## Crystals that contain barium: refractive index and formation energy

For 21 crystals that contain barium we compute the refractive index and formation energy with PBE, using Quantum ESPRESSO, and collect the results in the table below. These calculations leave open whether each of the crystals can actually be made, and some are known only on paper.

```
crystal,structure,long-wavelength refractive index,formation energy (eV/atom)
Ba2PbO4,I4/mmm,2.27,-1.97
Ba2ScTaO6,P4/mmm,2.25,-3.13
BaTi2PbO6,I4mm,2.37,-2.71
BaCdF4,P4/mmm,1.61,-2.96
BaTiO3,R3m,2.35,-3.10
BaSrTi2O6,P4/mmm,2.55,-3.11
BaS2,C2/c,2.24,-1.45
Ba3CaF8,Pm-3m,1.53,-3.85
Ba3CaBr8,Pm-3m,1.82,-2.27
Ba2LaNbO6,Fm-3m,2.19,-2.99
Ba2HfTiO6,Fm-3m,2.33,-3.21
Ba2ScNbO6,Fm-3m,2.28,-3.12
Ba3CaCl8,Pm-3m,1.71,-2.55
BaSrCl2F2,Imma,1.70,-3.27
Ba2ZrTiO6,Fm-3m,2.37,-3.19
Cs8BaPbBr12,R-3,1.68,-1.85
Ba2CaMoO6,Fm-3m,2.19,-2.70
BaTe,rock salt,2.44,-1.81
BaZrO3,cubic perovskite,2.21,-3.29
BaO,rock salt,2.05,-2.47
Ba2TiSnO6,Fm-3m,2.31,-2.60
```

- Across the table, the refractive index and the formation energy vary without a recognizable pattern.
- We see a steady rise in the refractive index when a single element moves down its group: Ba3CaF8 1.53, Ba3CaCl8 1.71, Ba3CaBr8 1.82.
- BaS2 and BaZrO3 have nearly the same refractive index, 2.24 and 2.21, yet their formation energy differs clearly: -1.45 eV/atom against -3.29 eV/atom.
- If we separate the 3 crystals that contain fluorine from the rest, their mean refractive index is 1.61, against 2.20 for the remainder.